These 17 crystals of space group P3m1 that contain molybdenum are listed with their formation energy and lattice parameter a, which we calculated with optB88-vdW in CP2K.

| crystal | formation energy (eV/atom) | a (Å) |
|---|---|---|
| ZrMoTeSe3 | −0.7513 | 3.55 |
| HfMoTeSe3 | −0.7328 | 3.55 |
| TiMoSeS3 | −1.1312 | 3.31 |
| NbMoSe3S | −0.8436 | 3.39 |
| NbMo3Se3S5 | −0.9438 | 3.29 |
| MoTeSe | −0.2178 | 3.46 |
| TaVMo | −0.0703 | 4.40 |
| NbMoTeSe3 | −0.6036 | 3.48 |
| TiTaMo | −0.1124 | 4.50 |
| TaWMo | −0.1026 | 4.53 |
| Mo2TeSe | 0.1915 | 3.34 |
| Hf2MoSnS8 | −1.2080 | 3.59 |
| TaNbMo | −0.0906 | 4.56 |
| MoSeS | −0.6118 | 3.30 |
| MoSi3C4 | 0.0164 | 3.10 |
| TaMoCN | −0.6114 | 2.94 |
| MoSnTeSe3 | −0.2498 | 3.45 |

The largest lattice parameter a belongs to TaNbMo, at 4.56 Å, and the smallest lattice parameter a to TaMoCN, at 2.94 Å. Knowing the lattice parameter a here tells you little about the formation energy.

The 5 crystals that contain tantalum have a mean lattice parameter a of 4.19 Å. For the others it is 3.40 Å. Compare NbMoSe3S and MoSnTeSe3: the lattice parameter a is almost equal (3.39 Å against 3.45 Å), the formation energy is not (−0.8436 eV/atom against −0.2498 eV/atom).